**Calculated volume per atom and density of crystals of space group R3m that contain oxygen**

Using SevenNet-0 in SevenNet 0.13.0, the volume per atom and density were calculated for 7 crystals of space group R3m that contain oxygen, and these values make up the table below. While the other values come from the calculations, the mean atomic mass is fixed by the formula of each crystal.

| crystal | mean atomic mass (u) | volume per atom (Å³) | density (g/cm³) |
|---|---|---|---|
| MgGa2O4 | 32.54 | 10.679 | 5.06 |
| ZnCuO2 | 40.23 | 12.050 | 5.54 |
| Zn3Cu2O5 | 40.32 | 12.122 | 5.52 |
| GaInGeO4 | 45.88 | 13.655 | 5.58 |
| LiCd5O3F5 | 50.86 | 15.676 | 5.39 |
| ZrHfGe2O6 | 51.10 | 14.588 | 5.82 |
| CuSbSeO | 70.07 | 18.756 | 6.20 |

There is a tendency in the table for a larger volume per atom to go together with a higher mean atomic mass, even if not every crystal fits it. When LiCd5O3F5 and ZrHfGe2O6 are compared, the tendency is reversed: LiCd5O3F5 has the larger volume per atom, 15.676 Å³ against 14.588 Å³, yet its mean atomic mass is lower, 50.86 u against 51.10 u. At 18.756 Å³, the volume per atom of CuSbSeO is the largest in the table, whereas MgGa2O4 has the smallest volume per atom, with 10.679 Å³.